**Maximum atomic spin moment and density of states near the Fermi level calculated for films with (001) faces**

The table below lists the maximum atomic spin moment and density of states near the Fermi level of 13 films with (001) faces. All values were calculated with PBE in FLEUR. The crystal structures used here had been relaxed beforehand with PBEsol.

| crystal | crystal structure | film | max. spin moment of an atom (μB) | DOS within 0.2 eV of the Fermi level (states/eV per atom) |
|---|---|---|---|---|
| Ni(001) | fcc | 13.9 Å | 0.746 | 1.62 |
| Ni4Pd2Pt3(001) | – | 12 Å, Pd at the surface | 0.736 | 1.53 |
| Co2PdIr(001) | – | 9 Å, Ir at the surface | 1.872 | 1.37 |
| MnCo3(001) | – | 8 Å, Mn at the surface | 2.809 | 1.23 |
| Fe(001) | bcc | 12.6 Å | 2.871 | 1.16 |
| Co2Pd(001) | – | 12 Å, Co at the surface | 2.002 | 1.09 |
| FeCo3(001) | P2/m | 8.1 Å | 2.679 | 1.07 |
| CoCu2(001) | I4/mmm | 11.0 Å | 1.635 | 0.89 |
| NiO(001) | rock salt | 6.1 Å | 1.218 | 0.77 |
| TiAl2Ru2(001) | – | 14 Å, Ti at the surface | 0.190 | 0.61 |
| MnS(001) | – | 12 Å, Mn at the surface | 3.954 | 0.61 |
| TiWMoSi6(001) | – | 10 Å, Ti at the surface | 0.003 | 0.58 |
| MnAu2(001) | I4/mmm | 13.0 Å | 3.963 | 0.50 |

MnAu2(001) came out with the largest maximum atomic spin moment, 3.963 μB, and TiWMoSi6(001) with the smallest maximum atomic spin moment, 0.003 μB. No clear relation between maximum atomic spin moment and density of states near the Fermi level could be seen in this table. The 3 crystals that contain manganese had a mean maximum atomic spin moment of 3.575 μB, while the mean for the remaining crystals was 1.395 μB.